### Table of effective hole mass and band gap for single layers

The table lists effective hole mass and band gap for 10 single layers, calculated at the LDA level with CP2K.

| crystal | hole mass (mₑ) | band gap (eV) |
|---|---|---|
| Sn3Se4S2 | 0.39 | 0.8 |
| Cr2Br3Cl3 | 3.07 | 1.5 |
| Sc2Te3 | 0.14 | 0.4 |
| GaSbSe3 | 0.34 | 0.4 |
| MoO3 | 1.14 | 1.2 |
| As2Te2S | 0.36 | 1.0 |
| BiPTe2Se | 0.26 | 0.6 |
| ZnSnSe2 | 0.22 | 1.1 |
| Mo4Te4Se3S | 4.65 | 1.3 |
| TiGeO3 | 1.12 | 1.6 |

- Where the effective hole mass is larger, the band gap is mostly larger too.
- Sn3Se4S2 and ZnSnSe2 go against this tendency: Sn3Se4S2 has the larger effective hole mass (0.39 mₑ against 0.22 mₑ), yet its band gap is smaller (0.8 eV against 1.1 eV).
- The same deviation occurs for Mo4Te4Se3S and TiGeO3. With an effective hole mass of 4.65 mₑ against 1.12 mₑ, Mo4Te4Se3S has the larger effective hole mass, while its band gap (1.3 eV) is smaller than that of TiGeO3 (1.6 eV).